This file holds mean nearest-neighbour distance and density of states near the Fermi level for 17 crystals of three elements. The values come from RPBE calculations run in VASP.

| crystal | structure | mean nearest-neighbour distance (Å) | DOS within 0.2 eV of the Fermi level (states/eV per atom) |
|---|---|---|---|
| OsTcO6 | P4/mmm | 1.888 | 0.315 |
| Si5SnC2 | Cm | 2.063 | 0.074 |
| TiMoN | P3m1 | 2.099 | 0.434 |
| TaCrN2 | Pmm2 | 2.151 | 0.465 |
| Ta3VC2 | P3m1 | 2.160 | 0.331 |
| TaNbC | P3m1 | 2.208 | 0.284 |
| TaNbN2 | Pmm2 | 2.239 | 0.056 |
| Ti2PN | R-3m | 2.250 | 0.409 |
| HfWS8 | P422 | 2.279 | 0.313 |
| Sc2CN | R-3m | 2.302 | 0.512 |
| TiNi4Si3 | R3 | 2.403 | 0.689 |
| Pd2SiGe | Pmn2_1 | 2.517 | 0.311 |
| AlFeMo | I4mm | 2.524 | 0.762 |
| AlNiCu2 | F-43m | 2.531 | 0.422 |
| CuPdSn2 | Pnnm | 2.732 | 0.385 |
| Ge2SnPb | R3m | 2.751 | 0.141 |
| Ag2AuSb | P3m1 | 2.975 | 0.348 |

The highest density of states near the Fermi level belongs to AlFeMo (0.762 states/eV per atom). The lowest density of states near the Fermi level belongs to TaNbN2 (0.056 states/eV per atom). In this table, the mean nearest-neighbour distance says little about the density of states near the Fermi level. The 3 crystals that contain tin have a mean density of states near the Fermi level of 0.200 states/eV per atom. The others have a mean of 0.404 states/eV per atom. TaNbN2 and Ti2PN are close in mean nearest-neighbour distance, with 2.239 Å and 2.250 Å. Still, their values of density of states near the Fermi level are far apart, 0.056 states/eV per atom and 0.409 states/eV per atom.